Below are substitution energy, change in volume per atom and gap between filled and empty levels of 14 tellurium-doped crystals that contain sulfur. All values were calculated with PBEsol using VASP.

\begin{tabular}{lrrrrr}
\hline
crystal & crystal structure & defect & substitution energy (eV) & change in volume (\%) & gap between filled and empty levels (eV) \\
\hline
RbYSO & Pmm2 & Te-doped, cell of 32 atoms & 1.3 & 2.203 & 1.07 \\
MgZnCdS3 & P3m1 & Te-doped, cell of 24 atoms & 1.3 & 3.699 & 0.16 \\
Ir2SbAsS2 & P2\_1 & Te-doped, cell of 24 atoms & 1.0 & 0.410 & 0.00 \\
CuInS2 & I-42d & Te-doped, cell of 32 atoms & 0.9 & 2.228 & 0.00 \\
PtSnS & P2\_13 & Te-doped, cell of 24 atoms & 0.9 & 2.721 & 0.50 \\
BaS2 & C2/c & Te-doped, cell of 24 atoms & 0.8 & 2.459 & 1.23 \\
CdZnS2 & P3m1 & Te-doped, cell of 36 atoms & 0.7 & 2.073 & 1.30 \\
MgZnSeS & P3m1 & Te-doped, cell of 36 atoms & 0.7 & 1.334 & 1.82 \\
CdHgS2 & P6\_3mc & Te-doped, cell of 32 atoms & 0.6 & 2.119 & 0.00 \\
Sb4AsPS4 & Cm & Te-doped, cell of 30 atoms & 0.6 & 2.430 & 0.00 \\
Cd4Se3S & P3m1 & Te-doped, cell of 32 atoms & 0.5 & 1.265 & 0.46 \\
Pb2SeS & R-3m & Te-doped, cell of 28 atoms & 0.5 & 1.270 & 0.19 \\
ZnCdSeS & P3m1 & Te-doped, cell of 36 atoms & 0.5 & 2.053 & 0.64 \\
Cd6Se5S & P3m1 & Te-doped, cell of 36 atoms & 0.5 & 1.107 & 0.49 \\
\hline
\end{tabular}

Mean gap between filled and empty levels: 0.98 eV for the 4 entries that contain zinc, 0.39 eV for the rest. The gap between filled and empty levels and the substitution energy do not follow each other in any clear way here.